The table lists the net spin moment per atom, surface energy and mean nearest-neighbour distance of 8 films that contain nickel. All values were calculated with PBE in the unnamed code.

| crystal | crystal structure | film | net moment per atom (μB) | surface energy (J/m²) | mean nearest-neighbour distance (Å) |
|---|---|---|---|---|---|
| FeNiB2(100) | I-4m2 | 5.9 Å | 0.34 | 2.779 | 1.918 |
| Co5NiRu(010) | Cm | 6.3 Å | 1.40 | 2.449 | 2.405 |
| FeNi(001) | Cccm | 8.7 Å | 1.74 | 2.254 | 2.426 |
| Fe2CoNi(100) | Imm2 | 6.2 Å | 2.00 | 2.174 | 2.421 |
| Fe5Ni4Pt(110) | Pmmm | 6.3 Å | 1.71 | 1.991 | 2.493 |
| CoNi2Pd(010) | C2/m | 7.8 Å | 0.93 | 1.952 | 2.435 |
| NiPt(100) | C2/m | 4.4 Å | 0.59 | 1.656 | 2.575 |
| NiPd5(10-10) | P-3m1 | 4.8 Å | 0.31 | 1.547 | 2.577 |

For FeNiB2(100), the surface energy is 2.779 J/m². No other crystal here reaches that. At the other end stands NiPd5(10-10), with 1.547 J/m². In most pairs of crystals, the one with the higher surface energy has the smaller mean nearest-neighbour distance.

Check FeNi(001) and Fe2CoNi(100) for yourself. FeNi(001) has the higher surface energy (2.254 J/m², against 2.174 J/m² for Fe2CoNi(100)), yet its mean nearest-neighbour distance (2.426 Å) is larger than that of Fe2CoNi(100) (2.421 Å). 4 crystals in the table contain iron. Their mean surface energy is 2.300 J/m². The others average 1.901 J/m².